Here are 10 crystals that contain niobium. We calculated their density, volume per atom and density of states near the Fermi level with LDA, using SIESTA. The mean atomic mass is here for reference. It's fixed by the formula, not computed. One thing to keep in mind. These calculations do not tell us whether every one of these crystals can be made. Some exist only on paper.

```json
[
  {"crystal": "Ta2NbMoC4", "structure": "Cmm2", "density (g/cm³)": 11.45, "volume per atom (Å³)": 10.858, "DOS within 0.2 eV of the Fermi level (states/eV per atom)": 0.663, "mean atomic mass (u)": 74.8},
  {"crystal": "ZrNb2CN2", "structure": "Immm", "density (g/cm³)": 7.95, "volume per atom (Å³)": 11.031, "DOS within 0.2 eV of the Fermi level (states/eV per atom)": 0.394, "mean atomic mass (u)": 52.8},
  {"crystal": "NbVN2", "structure": "P3m1", "density (g/cm³)": 6.22, "volume per atom (Å³)": 11.463, "DOS within 0.2 eV of the Fermi level (states/eV per atom)": 0.518, "mean atomic mass (u)": 43.0},
  {"crystal": "TiNbPb2O6", "structure": "P4/mmm", "density (g/cm³)": 8.74, "volume per atom (Å³)": 12.375, "DOS within 0.2 eV of the Fermi level (states/eV per atom)": 0.224, "mean atomic mass (u)": 65.1},
  {"crystal": "BaZrNbPbO6", "structure": "P4mm", "density (g/cm³)": 7.60, "volume per atom (Å³)": 13.653, "DOS within 0.2 eV of the Fermi level (states/eV per atom)": 0.250, "mean atomic mass (u)": 62.5},
  {"crystal": "Nb3Al5", "structure": "P4/mmm", "density (g/cm³)": 5.47, "volume per atom (Å³)": 15.702, "DOS within 0.2 eV of the Fermi level (states/eV per atom)": 0.490, "mean atomic mass (u)": 51.7},
  {"crystal": "ZrTa2NbSi2", "structure": "Fmm2", "density (g/cm³)": 10.32, "volume per atom (Å³)": 16.152, "DOS within 0.2 eV of the Fermi level (states/eV per atom)": 0.611, "mean atomic mass (u)": 100.4},
  {"crystal": "NbMo", "structure": "R-3m", "density (g/cm³)": 9.50, "volume per atom (Å³)": 16.513, "DOS within 0.2 eV of the Fermi level (states/eV per atom)": 0.832, "mean atomic mass (u)": 94.4},
  {"crystal": "NbVS4", "structure": "Cmmm", "density (g/cm³)": 4.20, "volume per atom (Å³)": 17.933, "DOS within 0.2 eV of the Fermi level (states/eV per atom)": 0.632, "mean atomic mass (u)": 45.3},
  {"crystal": "NbTe2", "structure": "CdI2 type", "density (g/cm³)": 7.58, "volume per atom (Å³)": 25.415, "DOS within 0.2 eV of the Fermi level (states/eV per atom)": 0.670, "mean atomic mass (u)": 116.0}
]
```

Now compare the mean atomic mass with the density. A higher mean atomic mass mostly comes with a higher density. But look at NbTe2 and Ta2NbMoC4. NbTe2 has the higher mean atomic mass, 116.0 u against 74.8 u. Yet its density is lower: 7.58 g/cm³ against 11.45 g/cm³. Density is mean atomic mass divided by volume per atom. NbTe2 has the heavier atoms. But its atoms take 25.415 Å³ each, and those of Ta2NbMoC4 take 10.858 Å³. The extra room more than makes up for the mass. That is why NbTe2 is less dense. Which crystal has the highest density? That's Ta2NbMoC4, at 11.45 g/cm³. The lowest belongs to NbVS4, at 4.20 g/cm³.